### Fermi velocity and density of states near the Fermi level of crystals that contain iridium

For 6 crystals that contain iridium, the table gives the Fermi velocity and density of states near the Fermi level. The calculations used WC as implemented in Elk 10.4.9. All structures were first relaxed with r2SCAN. The mean atomic mass needs no calculation. It follows from the formula.

| crystal | structure | mean Fermi velocity (×10⁵ m/s) | mean atomic mass (u) | DOS within 0.2 eV of the Fermi level (states/eV per atom) |
|---|---|---|---|---|
| AlIr | CsCl type | 4.1 | 109.6 | 0.32 |
| TaCoIrRu | Pmmm | 3.8 | 133.3 | 0.90 |
| CuIrW2 | Pmm2 | 4.0 | 155.9 | 0.65 |
| MgAlIr2 | Heusler | 8.8 | 108.9 | 0.31 |
| MgIr2Ge | Heusler | 3.1 | 120.3 | 0.32 |
| CuIrMo2 | Pmm2 | 3.9 | 111.9 | 0.70 |

At 0.90 states/eV per atom, the density of states near the Fermi level of TaCoIrRu is the highest in the set. The density of states near the Fermi level of MgAlIr2 is the lowest, at 0.31 states/eV per atom. The density of states near the Fermi level and the mean atomic mass tend to rise together. An exception is TaCoIrRu. Its density of states near the Fermi level is higher than that of CuIrW2 (0.90 states/eV per atom against 0.65 states/eV per atom), but its mean atomic mass is lower: 133.3 u against 155.9 u.